## Computed densities for crystals with the fluorite structure

We calculate the densities of 14 crystals with the fluorite structure with HSE06, using the unnamed code, and collect the results in the table below. Unlike the other columns, the mean atomic mass comes directly from the formula rather than from the calculations.

| crystal | mean atomic mass (u) | density (g/cm³) |
|---|---|---|
| PtPb2 | 203 | 13.246 |
| AuPd2 | 137 | 11.755 |
| PtGe2 | 113 | 10.437 |
| PtSi2 | 84 | 8.785 |
| PbF2 | 82 | 7.722 |
| CoGe2 | 68 | 7.828 |
| NiGe2 | 68 | 7.393 |
| PdSi2 | 54 | 5.678 |
| MoO2 | 43 | 7.242 |
| NbO2 | 42 | 6.870 |
| ZrO2 | 41 | 6.281 |
| CoSi2 | 38 | 5.145 |
| NiSi2 | 38 | 4.886 |
| CaF2 | 26 | 3.173 |

The density and the mean atomic mass follow a common tendency, with a higher density generally going with a higher mean atomic mass. Compared with PdSi2, NbO2 has a higher density (6.870 g/cm³ against 5.678 g/cm³) but a lower mean atomic mass (42 u against 54 u), contrary to the trend. Density is the mean atomic mass over the volume per atom. For PdSi2, the volume per atom of 15.85 Å³, against 10.06 Å³ for NbO2, outweighs the heavier atoms, so PdSi2 is the less dense crystal.